## Crystals that contain magnesium: band gaps

We calculated the band gaps of 13 crystals that contain magnesium with PBE, using SIESTA, and collected the results in the table below. The geometries used here had been relaxed with PBEsol first. The mean atomic mass comes straight from the formula, not from the calculations.

```
crystal	band gap (eV)	mean atomic mass (u)
MgSi2 (R-3m)	0.000	26.8
Mg2CdCo3O6 (R3)	0.000	36.2
LiMg2Mn3O8 (R3m)	0.000	24.9
LuMgIn3Tl3 (P-4m2)	0.000	144.6
MgHgO2 (P3m1)	0.000	64.2
SrMg2 (P6_3/mmc)	0.000	45.4
MgZnCd4Te4Se2 (P3m1)	0.713	100.6
MgBe3Se2S2 (R3m)	1.855	34.2
Mg2SnO4 (spinel)	2.155	33.0
Mg3GaInO6 (R3m)	2.224	32.1
MgTiO3 (R-3c)	2.448	24.0
CaMgC2O6 (R-3)	5.066	18.4
NaMgF3 (Pnma)	6.920	20.9
```

Ordering the crystals by rising band gap puts them roughly in order of falling mean atomic mass. Compare MgBe3Se2S2 and LiMg2Mn3O8. The band gap is 1.855 eV for MgBe3Se2S2 and 0.000 eV for LiMg2Mn3O8, so MgBe3Se2S2 has the larger band gap. Still, its mean atomic mass of 34.2 u is higher than the 24.9 u of LiMg2Mn3O8. MgZnCd4Te4Se2 and MgSi2 break the pattern too. With 0.713 eV, MgZnCd4Te4Se2 has the larger band gap of the two, while MgSi2 has 0.000 eV. Even so, MgZnCd4Te4Se2 has the higher mean atomic mass: 100.6 u, compared with 26.8 u for MgSi2.

With PBE, band gaps usually come out smaller than in measurements.